How point defects in crystals that contain zirconium compare in defect formation energy, outward shift of the neighbours, density of states near the Fermi level and maximum shift of a host atom

For 9 point defects in crystals that contain zirconium, we calculated the defect formation energy, outward shift of the neighbours, density of states near the Fermi level and maximum shift of a host atom with PBE, using VASP, and gathered the results in the table.

```
crystal	crystal structure	defect	defect formation energy (eV)	mean outward shift of neighbours (Å)	DOS within 0.4 eV of the Fermi level (states/eV per atom)	max. shift of a host atom (Å)
Zr2Hf3C2N3	Cm	Hf vacancy (site 1 of 3), cell of 29 atoms	5.0	0.120	0.205	0.1
ZrTa2C3	Immm	Zr vacancy, cell of 29 atoms	5.3	0.023	0.254	0.1
Ba2ZrNbO6	Fm-3m	O vacancy, cell of 29 atoms	6.3	0.043	0.295	0.0
ZrHf5N6	P-3m1	Zr-on-Hf antisite (site 2 of 3), cell of 36 atoms	-0.1	0.041	0.309	0.0
ZrNbC2	R-3m	Nb-on-Zr antisite, cell of 28 atoms	0.8	-0.042	0.324	0.0
Zr2HfN3	P-3m1	N vacancy (site 3 of 3), cell of 35 atoms	3.1	0.065	0.324	0.1
ZrW2	I4_1/amd	Zr vacancy, −2.4% biaxial strain in the (001) plane, cell of 23 atoms	5.6	-0.009	0.747	0.0
Zr4CuHg	P4/mmm	Zr-on-Hg antisite, cell of 24 atoms	0.7	-0.004	0.937	0.0
Zr2Rh3Mo	R-3m	Rh vacancy, cell of 23 atoms	2.8	-0.031	1.005	0.1
```

Crystals with a larger outward shift of the neighbours tend to have a lower density of states near the Fermi level, though not in every case. The trend does not hold for the N vacancy in Zr2HfN3 and the Zr vacancy in ZrTa2C3. With 0.065 Å against 0.023 Å, the N vacancy in Zr2HfN3 is the one whose outward shift of the neighbours is larger, but its density of states near the Fermi level is higher (0.324 states/eV per atom against 0.254 states/eV per atom). The Hf vacancy in Zr2Hf3C2N3 has the largest outward shift of the neighbours in the table, at 0.120 Å, and the Nb-on-Zr antisite in ZrNbC2 the smallest, at -0.042 Å. These are neutral defects, and any atom added or removed is exchanged with its pure element.